This table collects calculated c-axis Drude plasma energy, product of resistivity and mean free path and net spin moment per atom for 12 crystals of space group P3m1. The calculations were carried out in VASP 6.6.1 with PBE.

```
crystal  c-axis Drude plasma energy (eV)  resistivity × mean free path (×10⁻¹⁶ Ω m²)  net moment per atom (μB)
HfCrWC3                             3.04                                       24.06                     0.322
TiAl2Co                             2.49                                       19.80                     0.144
CrWN2                               2.45                                       17.77                     0.458
CoNiGe                              2.78                                       11.40                     0.159
AlCoAg                              5.49                                       10.93                     0.366
AlCoPt                              3.08                                        9.51                     0.217
AlCo2Cu                             5.09                                        9.46                     0.753
Co2AgIr                             3.60                                        8.63                     0.918
Co2AgRh                             4.23                                        8.53                     0.976
FeNiPt                              5.02                                        6.81                     1.242
CoRu                                4.86                                        6.27                     0.601
CoNiPd                              5.40                                        6.15                     0.932
```

There is a general tendency for the net spin moment per atom to be smaller where the product of resistivity and mean free path is larger. One exception concerns CrWN2 and AlCoPt. The product of resistivity and mean free path is larger for CrWN2 (17.77 ×10⁻¹⁶ Ω m²) than for AlCoPt (9.51 ×10⁻¹⁶ Ω m²), while the net spin moment per atom of CrWN2, at 0.458 μB, is larger than that of AlCoPt, at 0.217 μB.